# Crystals that contain oxygen: band gap and mean nearest-neighbour distance

The values of band gap and mean nearest-neighbour distance in the table come from PBE+SOC calculations in the unnamed plane-wave code on 9 crystals that contain oxygen.

| crystal | band gap (eV) | mean nearest-neighbour distance (Å) |
|---|---|---|
| Si2GeO6 (C2) | 4.6 | 1.6449 |
| LuYAl2O6 (I-42m) | 3.8 | 1.9718 |
| AlGaO3 (R32) | 3.8 | 1.9132 |
| Hf3TiO8 (I-42m) | 3.4 | 1.9830 |
| TiSn3O8 (I-42m) | 1.8 | 1.9737 |
| LiNbO2 (P6_3/mmc) | 1.6 | 2.1352 |
| KTi2BiO6 (Fm-3m) | 1.0 | 2.1265 |
| SnO2 (P4_2/mnm) | 0.7 | 2.0890 |
| YbO (rock salt) | 0.0 | 2.4022 |

The mean nearest-neighbour distance ranges from 1.6449 Å for Si2GeO6 to 2.4022 Å for YbO. A larger mean nearest-neighbour distance tends to go with a smaller band gap in this set. LiNbO2 and SnO2 run against this tendency: LiNbO2 has the larger mean nearest-neighbour distance of the two (2.1352 Å against 2.0890 Å), yet its band gap, 1.6 eV, is larger than that of SnO2, 0.7 eV. Despite a similar mean nearest-neighbour distance, 1.9718 Å for LuYAl2O6 and 1.9737 Å for TiSn3O8, the two differ clearly in the band gap: 3.8 eV against 1.8 eV.